Calculated shear modulus, density, longitudinal speed of sound and mean nearest-neighbour distance of crystals of space group P4/mmm

This table holds calculated shear modulus, density, longitudinal speed of sound and mean nearest-neighbour distance for 11 crystals of space group P4/mmm. The method is MACE-MPA-0, and the program is MACE.

| crystal | shear modulus (GPa) | density (g/cm³) | longitudinal speed of sound (km/s) | mean nearest-neighbour distance (Å) |
|---|---|---|---|---|
| TaMoC2 | 184.40 | 11.5 | 7.396 | 2.214 |
| RhMo | 158.39 | 11.1 | 6.708 | 2.741 |
| Ba2SrHf3O9 | 97.21 | 7.9 | 6.073 | 2.256 |
| NbCoRu2 | 93.39 | 10.5 | 5.996 | 2.702 |
| NbW3 | 126.86 | 16.2 | 5.546 | 2.779 |
| Ta2SiC | 107.04 | 12.2 | 5.392 | 2.390 |
| CoCu | 69.83 | 8.9 | 5.368 | 2.481 |
| Sc2CoSn | 36.95 | 5.8 | 4.765 | 2.810 |
| BaYAg2O5 | 27.69 | 6.4 | 4.390 | 2.239 |
| Mg2InTlH6 | 22.23 | 4.9 | 3.752 | 2.151 |
| La2TlCdAg4 | 13.25 | 8.7 | 2.865 | 3.152 |

The longitudinal speed of sound is highest for TaMoC2, at 7.396 km/s, and lowest for La2TlCdAg4, at 2.865 km/s. Crystals with a higher shear modulus mostly have a higher longitudinal speed of sound as well. Compare NbW3 with Ba2SrHf3O9. With 126.86 GPa, NbW3 has the higher shear modulus (against 97.21 GPa), yet its longitudinal speed of sound of 5.546 km/s is lower than the 6.073 km/s of Ba2SrHf3O9.